The following table contains lattice parameter b, volume per atom and lattice parameter c for 6 crystals of space group Pmma that contain molybdenum. The values were calculated with CP2K at the rev-vdW-DF2 level.

| crystal | b (Å) | volume per atom (Å³) | c (Å) |
|---|---|---|---|
| AgMo | 2.6859 | 16.422 | 5.28 |
| ReMoS4 | 3.1351 | 17.602 | 5.50 |
| WMoS4 | 3.1724 | 17.908 | 5.50 |
| NbMoS4 | 3.2699 | 18.809 | 5.67 |
| WMoSe4 | 3.3241 | 21.067 | 5.76 |
| WMoTe4 | 3.5860 | 26.542 | 6.21 |

Of all entries, the lattice parameter c is largest for WMoTe4 (6.21 Å) and smallest for AgMo (5.28 Å). Crystals with a larger volume per atom tend to have a larger lattice parameter c as well. The mean lattice parameter c amounts to 5.82 Å among the 3 crystals that contain tungsten and to 5.48 Å among the rest. The series WMoS4 5.50 Å, WMoSe4 5.76 Å, WMoTe4 6.21 Å differs only in one element, taken successively further down its group. The lattice parameter c increases at every step.